The electron affinity, mean nearest-neighbour distance and ionisation energy shown here for 9 films with (0001) faces were obtained by calculation, with PBEsol as the method and Quantum ESPRESSO 7.5 as the program.

```
crystal         crystal structure                               film  electron affinity (eV)  mean nearest-neighbour distance (Å)  ionisation energy (eV)
Na3Bi(0001)              P6_3/mmc                              9.6 Å                   2.740                                 3.14                     2.9
Sr3AlN3(0001)              P6_3/m                              5.3 Å                   2.525                                 2.15                     3.3
CaMg2Sb2(0001)                  –             8 Å, Mg at the surface                   2.590                                 2.85                     4.0
CaZn2Sb2(0001)                  –             8 Å, Zn at the surface                   4.862                                 2.81                     5.1
Si3Cl(0001)                     –  10 Å, H-capped, Cl at the surface                   4.851                                 2.20                     5.4
Sn3N4(0001)                P6_3/m                              3.4 Å                   4.907                                 2.02                     6.1
GaInO3(0001)                  R-3                             18.8 Å                   4.513                                 1.99                     6.2
In2O3(0001)                  R-3c                              7.2 Å                   5.152                                 2.07                     6.7
SiO2(0001)                 P3_221                              7.3 Å                   4.873                                 1.59                     8.5
```

The ionisation energy and the electron affinity tend to move together. A higher ionisation energy usually comes with a larger electron affinity, but not in every case. The tendency does not always hold. For GaInO3(0001) the ionisation energy is 6.2 eV, for CaZn2Sb2(0001) it is 5.1 eV. The electron affinity of GaInO3(0001) is 4.513 eV, which is smaller than the 4.862 eV of CaZn2Sb2(0001). Averaged over the 3 crystals that contain oxygen, the electron affinity comes to 4.846 eV. For the remaining crystals the mean is 3.746 eV.